## Computed density, lattice parameter a and formation energy of crystals of space group Im-3

We computed density, lattice parameter a and formation energy with PET-OMAD-S in UPET for 9 crystals of space group Im-3, and the table gives the results. The mean atomic mass simply comes from the formula and is not an output of the calculations.

```
crystal    mean atomic mass (u)  density (g/cm³)   a (Å)  formation energy (eV/atom)
SrOs4Sb12                135.86              9.4  9.3289                     -0.1437
CaOs4Sb12                133.07              9.3  9.3171                     -0.1138
YOs4Sb12                 135.94              9.5  9.2975                     -0.1085
LaRu4Sb12                117.90              8.4  9.2614                     -0.3477
LaRu4As12                 84.84              7.8  8.5007                     -0.4878
LaRu4P12                  53.82              5.9  8.0348                     -0.7618
NbAl12                    32.05              3.2  7.6002                     -0.0870
Al12W                     39.05              3.9  7.5354                     -0.0620
Al12Mo                    32.29              3.3  7.5319                     -0.1002
```

The lattice parameter a runs from 7.5319 Å for Al12Mo up to 9.3289 Å for SrOs4Sb12. On the whole, the density follows the lattice parameter a: a crystal with a larger lattice parameter a usually has a higher density. Look at SrOs4Sb12 and YOs4Sb12 to see that the rule is not strict: SrOs4Sb12 has a larger lattice parameter a (9.3289 Å against 9.2975 Å), but a lower density (9.4 g/cm³ against 9.5 g/cm³). In the series LaRu4P12 8.0348 Å, LaRu4As12 8.5007 Å, LaRu4Sb12 9.2614 Å, only one element changes, moving down its group, and the lattice parameter a rises at every step.